Here we collect the density, minimum optical phonon frequency, volume per atom and maximum zone-centre phonon frequency without LO shift of 8 crystals of space group Cm. Every value was calculated with PET-OMat-S, using UPET 0.3.1.

```
crystal,density (g/cm³),min. optical phonon at Γ (cm⁻¹),volume per atom (Å³),"max. phonon at Γ, no LO shift (cm⁻¹)"
NbVMoO6,5.0,-228,12.505,704.9
AlInAuAs3,6.0,40,25.988,316.8
YSc2AlIn2N6,4.8,76,14.857,659.4
AlGaW2S8,5.2,75,19.213,434.6
AlGa6Sb7,5.1,49,30.046,308.9
TaWMo3,13.3,135,16.290,238.9
HfVSi8C10,4.3,118,11.124,836.8
Zr2Zn5Pd5,8.8,-58,16.410,307.9
```

As a rule of thumb, the density tends to be lower where the maximum zone-centre phonon frequency without LO shift is higher. There are exceptions. Not all crystals follow this pattern. The maximum zone-centre phonon frequency without LO shift is higher for NbVMoO6 (704.9 cm⁻¹) than for YSc2AlIn2N6 (659.4 cm⁻¹), whereas the density of NbVMoO6 (5.0 g/cm³) is higher than that of YSc2AlIn2N6 (4.8 g/cm³). AlGa6Sb7 and Zr2Zn5Pd5 are almost twins in maximum zone-centre phonon frequency without LO shift (308.9 cm⁻¹ and 307.9 cm⁻¹) but not in density, where they reach 5.1 g/cm³ and 8.8 g/cm³. Taking the 4 crystals that contain aluminium on their own, their density averages 5.3 g/cm³. For the remaining crystals the mean is 7.9 g/cm³. No crystal here goes above the density of TaWMo3, which is 13.3 g/cm³, or below that of HfVSi8C10, which is 4.3 g/cm³. The phonon table uses negative numbers for imaginary frequencies. Any such value shows that this form of the structure is not stable.